The table below lists the electron affinity and ionisation energy of 9 films that contain silicon, all calculated with HSE06@PBE in GPAW. The geometries used throughout were relaxed beforehand with PBEsol, a different method from the one used for the properties.

| crystal | crystal structure | film | electron affinity (eV) | ionisation energy (eV) |
|---|---|---|---|---|
| Al2SiGeO7(010) | Cm | 7.8 Å | 4.026 | 8.77 |
| Si3GeC2(100) | C2 | 5.0 Å | 3.880 | 4.45 |
| MgSiP2(010) | Pna2_1 | 8.1 Å | 3.769 | 6.09 |
| Mg2Si(110) | antifluorite | 11.2 Å | 3.500 | 4.24 |
| SiGe(110) | zinc blende | 9.8 Å, H-capped | 3.162 | 4.83 |
| Si3Sn(11-20) | R3m | 6.0 Å, H-capped | 3.087 | 5.16 |
| Si3Ge(11-20) | P3m1 | 5.8 Å, H-capped | 2.711 | 5.55 |
| Si5Ge(100) | I-4m2 | 3.9 Å, H-capped | 2.593 | 5.48 |
| Al2Si2O7(001) | C2/c | 4.4 Å | 2.096 | 7.67 |

We find no clear relation between the electron affinity and the ionisation energy in this table. Looking at the electron affinity, the largest value belongs to Al2SiGeO7(010) (4.026 eV) and the smallest to Al2Si2O7(001) (2.096 eV).